# A survey of crystals that contain germanium: computed band gaps

The following table reports calculated values of the band gaps for 10 crystals that contain germanium, obtained at the revPBE+D3(BJ) level in VASP. The structures had been optimised beforehand with PBEsol, a different method from that of the present calculations. The column of mean atomic masses derives from the formulas and not from the calculations.

```
crystal,structure,mean atomic mass (u),band gap (eV)
Li2MgGeO4,C2/m,22,3.65
Si3GeO8,C2,24,4.78
SiGeO4,C222_1,27,4.33
SiGeO4,C2,27,4.25
SiGe3O8,C2,31,3.72
GeO2,P4_12_12,35,3.36
SiGe2SnO8,P1,35,3.49
Ge3N4,P6_3/m,39,2.04
GeSnO4,C2,43,2.61
GeSb2Se4,R-3m,90,0.00
```

Of the crystals in the table, Si3GeO8 has the largest band gap, at 4.78 eV, while GeSb2Se4 has the smallest, at 0.00 eV. The data suggest that the mean atomic mass is generally lower in crystals whose band gap is larger.

A counterexample is provided by SiGeO4 (C222_1), whose band gap is larger than that of Li2MgGeO4 (4.33 eV against 3.65 eV) while its mean atomic mass is higher (27 u against 22 u). The 5 crystals that contain silicon have a mean band gap of 4.11 eV, compared with 2.33 eV for the remainder.